In VASP 6.6.1, we ran HSE06 calculations on 18 crystals that contain phosphorus. The table holds the resulting band gaps. Before these calculations, the structures had been relaxed with another method, r2SCAN+rVV10. You do not need a calculation for the mean atomic mass: it is determined by the formula alone.

| crystal | structure | band gap (eV) | mean atomic mass (u) |
|---|---|---|---|
| LaPbPI2 | P-6m2 | 0.5 | 126 |
| YPbPI2 | P-6m2 | 1.4 | 116 |
| ScPbPI2 | P-6m2 | 1.5 | 107 |
| SnPBr | P3m1 | 1.3 | 77 |
| NbIn3P2Cl2 | Fmm2 | 0.0 | 71 |
| VCrP2Se8 | C2 | 1.0 | 66 |
| NiPSe3 | R-3 | 2.5 | 65 |
| AlSbAsP | R3m | 0.0 | 64 |
| BSbAsP | R3m | 0.0 | 60 |
| Ni2P2Se3S3 | R3 | 2.5 | 51 |
| Ga2PN | Amm2 | 0.8 | 46 |
| NiPS3 | C2/m | 2.8 | 37 |
| Al2PN | Amm2 | 1.0 | 25 |
| BP | Fmm2 | 0.6 | 21 |
| B6P5N | P-62m | 0.9 | 19 |
| Al2B2PN3 | P-6m2 | 0.9 | 19 |
| B2PN | Amm2 | 1.0 | 17 |
| B4PN3 | Amm2 | 1.9 | 15 |

If you sort the crystals by mean atomic mass, the band gap column shows no clear pattern. The series ScPbPI2 1.5 eV, YPbPI2 1.4 eV, LaPbPI2 0.5 eV replaces one element by the next one down its group, and each replacement lowers the band gap.